# Calculated shear modulus, Debye temperature and elastic constant C11 for crystals that contain caesium

I ran PET-MAD-S 1.6+D3(BJ) calculations in UPET 0.3.1 for 12 crystals that contain caesium, and the table gives their shear modulus, Debye temperature and elastic constant C11. Calculations of this kind do not show whether all of these crystals can be made, and some of them exist only on paper.

| crystal | structure | shear modulus (GPa) | elastic Debye temperature (K) | C11 (GPa) |
|---|---|---|---|---|
| CsSnI3 | cubic perovskite | 8.56 | 127.17 | 39 |
| CsHgSb | P6_3/mmc | 15.19 | 149.51 | 61 |
| CsSnBr3 | cubic perovskite | 9.91 | 150.99 | 52 |
| CsKF2 | P4/mmm | 7.73 | 168.65 | 39 |
| CsK2P | Heusler | 8.54 | 173.43 | 29 |
| Cs5Ca2As3 | I4/mmm | 13.33 | 174.65 | 40 |
| Cs4RbCa2As3 | I4/mmm | 13.01 | 176.52 | 40 |
| CsSnCl3 | cubic perovskite | 10.44 | 177.79 | 55 |
| CsRb4Ca2As3 | I4/mmm | 14.40 | 199.83 | 44 |
| CsRbSnF6 | P3m1 | 15.21 | 228.88 | 51 |
| Cs2SnF6 | Fm-3m | 18.72 | 244.20 | 43 |
| CsYF4 | R-3m | 25.38 | 299.44 | 91 |

The shear modulus and the elastic constant C11 tend to move together in this set: crystals with a higher shear modulus usually have a higher elastic constant C11. An exception to this is Cs2SnF6. Its shear modulus (18.72 GPa) is higher than that of CsSnCl3 (10.44 GPa), yet its elastic constant C11 (43 GPa) is lower than the 55 GPa of CsSnCl3.